For 8 crystals that contain tin, the transverse speed of sound, formation energy and Poisson's ratio were calculated with PET-MAD-S 1.6, using UPET. The results are given in the table below.

| crystal | structure | transverse speed of sound (km/s) | formation energy (eV/atom) | Poisson's ratio |
|---|---|---|---|---|
| CuAu2Sn | P4mm | 1.1 | 0.0365 | 0.42 |
| In5Ag4AuSn2 | Cm | 1.2 | 0.0029 | 0.38 |
| ZnAg2SnSe3S | Cm | 1.7 | -0.4475 | 0.36 |
| Nb5VSn2 | P-4m2 | 2.5 | -0.1784 | 0.33 |
| SiGe4SnN8 | I-4 | 4.2 | -0.1968 | 0.29 |
| ZnSnSbAs | P-4 | 2.2 | -0.1686 | 0.27 |
| Si3GeSn2 | Imm2 | 2.9 | 0.1226 | 0.26 |
| ZrTi2SnS8 | C2/m | 2.9 | -1.3203 | 0.24 |

Of all crystals listed, SiGe4SnN8 has the highest transverse speed of sound (4.2 km/s), while CuAu2Sn has the lowest (1.1 km/s). The table shows a tendency for the Poisson's ratio to be lower in crystals whose transverse speed of sound is higher. An exception is found in SiGe4SnN8 and Si3GeSn2: although the transverse speed of sound of SiGe4SnN8 is higher (4.2 km/s against 2.9 km/s), its Poisson's ratio is higher than that of Si3GeSn2 (0.29 against 0.26).